This table lists the density of states near the Fermi level and maximum atomic spin moment of 13 point defects in crystals that contain manganese, calculated with PBE in GPAW 26.7.0.

| crystal | crystal structure | defect | DOS within 0.4 eV of the Fermi level (states/eV per atom) | max. spin moment of an atom (μB) |
|---|---|---|---|---|
| MnCdO2 | R-3m | Bi-doped, cell of 28 atoms | 0.11 | 4.313 |
| MnCuAs | P4/nmm | As vacancy, cell of 23 atoms | 0.44 | 3.826 |
| MnPTe3 | – | Si-doped, sheet, cell of 30 atoms | 0.48 | 3.775 |
| MnTe2 | Pa-3 | 12.5% Bi | 0.67 | 3.462 |
| MnFe2Ni7Pd2 | Pm | 14.3% Al | 0.83 | 3.419 |
| MnZn | CsCl type | Zn vacancy, cell of 31 atoms | 0.59 | 3.386 |
| MnNiGe | P6_3/mmc | 8.33% Au | 0.68 | 2.925 |
| HfMnBe24 | C2/m | Ge-doped, cell of 26 atoms | 0.19 | 2.348 |
| MgMnGe | P4/nmm | Ge-on-Mn antisite, cell of 24 atoms | 0.54 | 2.339 |
| BaMn2As2 | I4/mmm | Pb-doped, cell of 25 atoms | 0.74 | 2.254 |
| LaMn2Si2 | I4/mmm | Si-on-Mn antisite, cell of 25 atoms | 0.69 | 2.131 |
| Mn2AlInGe2 | P4mm | 12.5% Si | 0.52 | 2.108 |
| MnAl4Cu | I422 | Cu vacancy, cell of 23 atoms | 0.44 | 1.106 |

In this table, the density of states near the Fermi level and the maximum atomic spin moment don't seem to be related in any clear way. Among these, Bi-doped MnCdO2 has the largest maximum atomic spin moment (4.313 μB) and the Cu vacancy in MnAl4Cu has the smallest maximum atomic spin moment (1.106 μB).